The following table gives calculated work function, surface energy and mean nearest-neighbour distance for 10 films with (10-10) faces. The calculations used PBEsol and were carried out with VASP.

```
crystal,crystal structure,film,work function (eV),surface energy (J/m²),mean nearest-neighbour distance (Å)
Al2Cu(10-10),P-3m1,12.3 Å,4.145,1.252,2.484
Ag(10-10),hcp,4.9 Å,4.433,1.007,2.818
CoNi2Si6(10-10),P-3m1,6.6 Å,4.879,1.876,2.275
ZnAl2(10-10),CdI2 type,14.5 Å,4.244,0.988,2.704
GaInN2(10-10),R-3m,4.5 Å,5.035,1.612,1.976
In3Sb2As(10-10),P-3m1,14.2 Å,4.455,0.581,2.851
PdIr5(10-10),P-3m1,7.0 Å,5.290,2.991,2.621
MgAg(10-10),R-3m,6.1 Å,3.793,0.929,2.790
Mg(10-10),hcp,5.5 Å,3.775,0.683,3.090
Tc(10-10),hcp,11.8 Å,4.566,2.881,2.648
```

Of the crystals listed, PdIr5(10-10) has the largest work function (5.290 eV) and Mg(10-10) the smallest (3.775 eV). The surface energy and the work function broadly increase together: where the surface energy is higher, the work function is usually larger. One case that departs from this is Al2Cu(10-10), whose surface energy of 1.252 J/m² exceeds the 0.581 J/m² of In3Sb2As(10-10), while its work function of 4.145 eV is smaller than the 4.455 eV of In3Sb2As(10-10). A further exception concerns Tc(10-10) and GaInN2(10-10). Tc(10-10) has the higher surface energy (2.881 J/m² against 1.612 J/m²), yet its work function is smaller (4.566 eV against 5.035 eV).